Below are 13 films that contain aluminium. The electron affinity and band gap shown for them are PBE+D3 results from CP2K. One point on the geometry. The structures come from an earlier relaxation with PBEsol.

| crystal | crystal structure | film | electron affinity (eV) | band gap (eV) |
|---|---|---|---|---|
| Al2O3(001) | C2/m | 10.9 Å | 4.005 | 2.697 |
| Al5As2P3(100) | Imm2 | 3.9 Å | 3.894 | 2.203 |
| InAlN2(11-20) | P3m1 | 9.9 Å | 4.220 | 1.095 |
| Al2GaIn3N6(010) | Cm | 5.0 Å | 4.385 | 0.610 |
| LaAlO3(11-20) | R-3c | 5.4 Å | 2.039 | 3.780 |
| Al5GaN6(10-10) | P31m | 9.4 Å | 3.027 | 2.842 |
| AlInCdO4(11-20) | R3m | 5.0 Å | 4.671 | 1.015 |
| AlN(10-10) | wurtzite | 13.5 Å | 2.912 | 2.708 |
| LiAlO2(001) | P4_12_12 | 9.4 Å | 2.555 | 3.863 |
| AlInO3(11-20) | R3c | 7.7 Å | 4.888 | 1.806 |
| AlInCu2O4(11-20) | P-3m1 | 4.6 Å | 4.153 | 0.286 |
| AlGa2As3(11-20) | P3m1 | 10.1 Å | 4.310 | 0.751 |
| AlGaAsN(11-20) | R3m | 3.6 Å | 3.422 | 2.225 |

Put the band gap next to the electron affinity. Where the band gap is larger, the electron affinity is mostly smaller. AlInO3(11-20) and AlInCu2O4(11-20) break the pattern. The band gap of AlInO3(11-20) is larger: 1.806 eV against 0.286 eV. But its electron affinity is larger: 4.888 eV against 4.153 eV. In the table, AlInO3(11-20) has the largest electron affinity. That value is 4.888 eV. At the other end sits LaAlO3(11-20), with 2.039 eV. Look at the 5 crystals that contain indium. On average their electron affinity is 4.463 eV. For the rest it is 3.271 eV.